Crystals with the Heusler structure that contain nickel: Poisson's ratio and density

For 16 crystals with the Heusler structure that contain nickel, the Poisson's ratio and density were calculated with PBEsol using VASP. The results are collected in the following table.

| crystal | Poisson's ratio | density (g/cm³) |
|---|---|---|
| Ni2AuSn | 0.414 | 12.64 |
| ZnNi2Pb | 0.428 | 11.43 |
| InNi2Sb | 0.465 | 9.39 |
| NbGaNi2 | 0.400 | 9.02 |
| ZrInNi2 | 0.329 | 8.88 |
| MnGaNi2 | 0.382 | 8.62 |
| TiNi2Sn | 0.389 | 8.57 |
| VGaNi2 | 0.406 | 8.43 |
| TiGaNi2 | 0.357 | 7.96 |
| ZnNi2Si | 0.383 | 7.87 |
| ScInNi2 | 0.311 | 7.78 |
| MgNi2Sn | 0.318 | 7.64 |
| MgInNi2 | 0.341 | 7.51 |
| ScGaNi2 | 0.336 | 7.27 |
| LiGa2Ni | 0.279 | 6.88 |
| ScZn2Ni | 0.390 | 6.87 |

The crystals Ni2AuSn and ScZn2Ni mark the two ends of the range in density, with 12.64 g/cm³ and 6.87 g/cm³, respectively. The density and the Poisson's ratio show a broad tendency to go together. Crystals with a higher density mostly also have a higher Poisson's ratio. A counterexample is provided by ZrInNi2 and ScZn2Ni. The former has the higher density, 8.88 g/cm³ as opposed to 6.87 g/cm³, but the lower Poisson's ratio, 0.329 as opposed to 0.390. With a density of 6.88 g/cm³, LiGa2Ni is nearly matched by ScZn2Ni (6.87 g/cm³) in this respect, yet the Poisson's ratio differs markedly, being 0.279 for LiGa2Ni and 0.390 for ScZn2Ni.